## Mean nearest-neighbour distance, band gap and density of crystals of space group P2/m: calculated values

Below, 6 crystals of space group P2/m are listed together with their mean nearest-neighbour distance, band gap and density, which were obtained from SCAN+rVV10 calculations in VASP. It should be kept in mind that the mean atomic mass is given by the formula alone.

```
crystal    mean nearest-neighbour distance (Å)  mean atomic mass (u)  band gap (eV)  density (g/cm³)
FeCo2Ni                                  2.454                    58           0.00            8.955
FeNiPd2                                  2.597                    82           0.00           10.300
FeNiPt2                                  2.601                   126           0.00           15.887
Bi4Te4SeS                                3.036                   146           0.27            7.544
Bi4Te4SO                                 2.878                   139           0.33            7.861
ZrHfS4                                   2.536                    66           1.18            4.902
```

Crystals with a larger band gap tend to have a lower density. Against the trend, a larger band gap is found for Bi4Te4SO than for Bi4Te4SeS (0.33 eV and 0.27 eV), whereas the density of Bi4Te4SO is higher: 7.861 g/cm³, compared with 7.544 g/cm³. Averaged over the 3 crystals that contain iron, the band gap is 0.00 eV, while the remaining crystals average 0.59 eV.